My calculations with AM05 in Quantum ESPRESSO 7.5 gave the Young's moduli of the 9 crystals that contain oxygen shown in the table. The column with the mean atomic mass only depends on the formula, so it is not a calculated result.

| crystal | structure | Young's modulus (GPa) | mean atomic mass (u) |
|---|---|---|---|
| WO3 | ReO3 type | 332.78 | 58 |
| HfO2 | fluorite | 306.61 | 70 |
| ZrO2 | fluorite | 290.31 | 41 |
| WO3 | P4/nmm | 241.50 | 58 |
| TiO2 | fluorite | 240.15 | 27 |
| CdO | rock salt | 125.34 | 64 |
| SrO | P6_3/mmc | 69.67 | 52 |
| CdO | zinc blende | 49.46 | 64 |
| SrO | zinc blende | 42.52 | 52 |

The mean atomic mass and the Young's modulus do not seem to be related in any clear way here. I also looked at the series TiO2 240.15 GPa, ZrO2 290.31 GPa, HfO2 306.61 GPa. Here a single element is replaced by the next one down its group, and each replacement raises the Young's modulus.